## Point defects in crystals that contain germanium: distance to the site's neighbours and change in volume per atom

We calculated distance to the site's neighbours and change in volume per atom for 20 point defects in crystals that contain germanium. All values come from SevenNet-l3i5 calculations carried out in SevenNet.

| crystal | crystal structure | defect | mean distance to neighbours (Å) | change in volume (%) |
|---|---|---|---|---|
| Ca2Ge | I4/mmm | La-doped, +1.5% biaxial strain in the (001) plane, cell of 24 atoms | 3.13 | 0.37 |
| Ti5Ge3 | P6_3/mcm | Zr-doped, cell of 32 atoms | 3.09 | 1.16 |
| Si2GeSn | P3m1 | Pb-doped, cell of 36 atoms | 2.68 | 0.70 |
| Ge5Sn | I-4m2 | In-doped, cell of 30 atoms | 2.65 | −0.06 |
| FeNi4Ir2Ge | Pmmm | 6.25% Cu, −0.5% biaxial strain in the (100) plane | 2.60 | 0.17 |
| Zn3Ni3Ge2 | Pmm2 | 12.5% Si | 2.60 | 0.08 |
| Si3Ge2 | C2/m | In-doped, cell of 30 atoms | 2.59 | 1.80 |
| Ge5Sn3 | Pm | 8.33% Ga | 2.52 | −1.39 |
| Si4Ge5Sn | I-4 | Ga-doped, cell of 30 atoms | 2.49 | 0.64 |
| SiGe6 | Cm | 4.17% Ga | 2.47 | 0.33 |
| Si5Ge3 | Pm | 8.33% As | 2.46 | −0.04 |
| Si7Ge5 | P3m1 | P-doped, cell of 36 atoms | 2.45 | 0.10 |
| Si3Ge | P3m1 | 11.1% Ga | 2.44 | 2.39 |
| Si7Ge | R3 | P-doped, −1.5% biaxial strain in the (0001) plane, cell of 32 atoms | 2.36 | −0.30 |
| Si4GeSnC4 | Cm | In-doped, cell of 30 atoms | 2.22 | 2.58 |
| Ge | P6_3/mmc | 25% N, −2% biaxial strain in the (0001) plane | 2.22 | −13.23 |
| Si2GeC | Cm | 25% N | 2.10 | 5.15 |
| Si3Ge2SnN8 | Pm | Al-doped, cell of 28 atoms | 1.86 | 2.22 |
| Si4GeSnN8 | Pm | C-doped, cell of 28 atoms | 1.81 | 1.65 |
| RbKAl2Ge2O8 | P3 | 4.17% H | 1.72 | 0.12 |

The distance to the site's neighbours and the change in volume per atom vary largely independently of one another across the table. The distance to the site's neighbours ranges from 1.72 Å for RbKAl2Ge2O8 with 4.17% H to 3.13 Å for La-doped Ca2Ge.